## Calculated mean nearest-neighbour distance, density, minimum direct gap and effective electron mass of crystals that contain barium

The following table holds calculated mean nearest-neighbour distance, density, minimum direct gap and effective electron mass for 12 crystals that contain barium. We run all calculations with PBE in CP2K 2026.2.

```
crystal     structure  mean nearest-neighbour distance (Å)  density (g/cm³)  minimum direct gap (eV)  electron mass (mₑ)
BaZrHfPbO6       Pmmm                               2.2635            7.973                    3.604               0.635
BaTaSbO6        F-43m                               2.0852            6.854                    1.938               0.350
Ba3Zr2HfO9     P4/mmm                               2.2834            6.701                    3.428               0.485
Ba2TiPbO6        Amm2                               2.1519            6.676                    1.001               0.879
BaCaSn2O6        Imm2                               2.1944            5.946                    1.267               0.327
Ba3ZrTi2O9      P-3m1                               2.1919            5.933                    2.173               0.613
BaSrTiSnO6      F-43m                               2.1789            5.926                    2.622               0.447
BaZr2O5          C2/m                               2.1184            5.260                    3.397               1.031
BaPtF6            R-3                               2.0621            5.178                    2.584               2.687
BaCaO2          P-6m2                               2.5803            4.841                    2.803               0.627
Ba2SeO           P3m1                               2.7565            4.079                    2.237               0.364
BaTiS3            R3m                               2.5149            4.063                    1.199               0.627
```

At the top of the range for minimum direct gap stands BaZrHfPbO6 with 3.604 eV. At the bottom stands Ba2TiPbO6 with 1.001 eV. Across the table, minimum direct gap and effective electron mass vary without a clear pattern between them. BaSrTiSnO6 and BaPtF6 have nearly the same minimum direct gap (2.622 eV and 2.584 eV), but clearly different effective electron masses (0.447 mₑ and 2.687 mₑ). On average, the minimum direct gap comes to 3.151 eV for the 4 crystals that contain zirconium and to 1.956 eV for the rest.